For 12 crystals of three elements, the table gives volumes per atom. The values come from r2SCAN calculations run in VASP 6.6.1. Mean atomic masses come straight from the formulas, not from the calculations.

```
crystal       structure  volume per atom (Å³)  mean atomic mass (u)
Na2Zn2O3       P4_32_12                 12.69                 32.11
TiWO5              Pmm2                 13.16                 44.53
Cu4SnP4           P-43m                 18.08                 55.20
MnCo3Ni             R3m                 11.44                 58.09
HfNi4Sn           F-43m                 13.31                 88.66
TaNb2Ge6           C222                 16.10                 89.17
TaInS2         P6_3/mmc                 21.04                 89.97
TiPtSi     half-Heusler                 16.86                 90.34
In3Ni2Pd           Cmmm                 18.20                 94.71
NaInTe2          I4/mcm                 31.74                 98.25
Cs3AuGe4           Pmmn                 36.74                110.78
Si2Sn3Pb3          Pmm2                 33.40                129.24
```

The volume per atom is largest for Cs3AuGe4 and smallest for MnCo3Ni, at 36.74 Å³ and 11.44 Å³ respectively. Crystals with a larger volume per atom mostly have a higher mean atomic mass as well. Compare TiWO5 with MnCo3Ni. TiWO5 has the larger volume per atom, 13.16 Å³ against 11.44 Å³, and still its mean atomic mass of 44.53 u is lower than the 58.09 u of MnCo3Ni. Cu4SnP4 and HfNi4Sn are another exception. Cu4SnP4 has the larger volume per atom (18.08 Å³ against 13.31 Å³), yet its mean atomic mass is lower, at 55.20 u compared with 88.66 u.